**Films that contain aluminium: minimum direct gap and ionisation energy**

This table holds calculated minimum direct gap and ionisation energy for 19 films that contain aluminium. The method is SCAN, the program VASP 6.6.1. The crystal structures come from an earlier relaxation with r2SCAN.

```
crystal            crystal structure    film  minimum direct gap (eV)  ionisation energy (eV)
SrAlSnH(11-20)                  P3m1   8.9 Å                      0.7                     4.0
AlGa2Sb3(11-20)                 P3m1   8.8 Å                      1.1                     4.8
Al3Ga2Sb5(100)                  Imm2   8.7 Å                      0.9                     4.9
Al2InSb3(11-20)                 P3m1   8.9 Å                      1.3                     5.0
Al2GaSb3(11-20)                 P3m1   6.5 Å                      0.5                     5.0
Al4GaSb5(100)                   Imm2   8.7 Å                      0.9                     5.0
AlIn2SbAs2(100)                 Imm2   6.5 Å                      0.9                     5.1
AlSb(110)                zinc blende  11.0 Å                      1.4                     5.1
AlGa2Sb2As(11-20)               P3m1   4.2 Å                      1.7                     5.2
InAlSb2(11-20)                  P3m1   4.5 Å                      1.6                     5.4
GaAlAs2(100)                  Pmn2_1   8.0 Å                      1.4                     5.4
Al6SbAs3P2(010)                   Cm  12.1 Å                      1.8                     5.5
InAlN2(010)                       Cm   8.3 Å                      1.3                     5.5
AlP(110)                 zinc blende   5.8 Å                      0.8                     5.8
Al2BAsP2(100)                   Imm2   7.3 Å                      1.3                     5.8
Al5AsP4(100)                    Imm2   7.8 Å                      1.8                     6.0
ScAlO3(11-20)                    R3c  10.1 Å                      4.4                     6.9
TaAlO4(001)                     P2/c   4.9 Å                      3.1                     7.1
Al2Ge2O7(001)                   C2/c   9.1 Å                      4.1                     8.3
```

Crystals with a larger minimum direct gap mostly have a higher ionisation energy as well. AlSb(110) and AlP(110) run against this: AlSb(110) has the larger minimum direct gap (1.4 eV against 0.8 eV), yet its ionisation energy is lower (5.1 eV against 5.8 eV). AlGa2Sb2As(11-20) is a further exception: its minimum direct gap is larger than that of Al2BAsP2(100) (1.7 eV against 1.3 eV), yet its ionisation energy is lower (5.2 eV against 5.8 eV). At 4.4 eV, the minimum direct gap of ScAlO3(11-20) is the largest in the table. At 0.5 eV, that of Al2GaSb3(11-20) is the smallest.